For 11 films that contain nitrogen, the density of states near the Fermi level, band gap and surface energy were calculated with r2SCAN in VASP and collected in the table below.

| crystal | crystal structure | film | DOS within 0.2 eV of the Fermi level (states/eV per atom) | band gap (eV) | surface energy (J/m²) |
|---|---|---|---|---|---|
| Hf4N3(100) | I4/mmm | 11.2 Å | 0.423 | 0.0 | 1.73 |
| Hf2TiCN2(11-20) | P3m1 | 4.7 Å | 0.476 | 0.0 | 3.44 |
| Ti2CN(11-20) | R-3m | 4.5 Å | 0.373 | 0.0 | 3.60 |
| Hf3N2(11-20) | R-3m | 6.4 Å | 0.644 | 0.0 | 2.72 |
| InN(001) | rock salt | 7.0 Å | 0.122 | 0.0 | 0.99 |
| Zr2NbCN2(010) | Imm2 | 4.5 Å | 0.413 | 0.0 | 1.59 |
| ZrHfN2(010) | Pmmn | 6.8 Å | 0.324 | 0.0 | 1.63 |
| TaNbN2(010) | Pmm2 | 13.2 Å | 0.333 | 0.0 | 3.32 |
| NbN(10-10) | NiAs type | 7.7 Å | 0.427 | 0.0 | 2.39 |
| Ti2VN3(001) | I4/mmm | 18.8 Å | 0.509 | 0.0 | 1.18 |
| ZrMo2N3(010) | Cmc2_1 | 22.5 Å | 0.350 | 0.0 | 1.88 |

The table showed no evident trend linking the density of states near the Fermi level to the surface energy. The surface energy was highest for Ti2CN(11-20) and lowest for InN(001), with values of 3.60 J/m² and 0.99 J/m².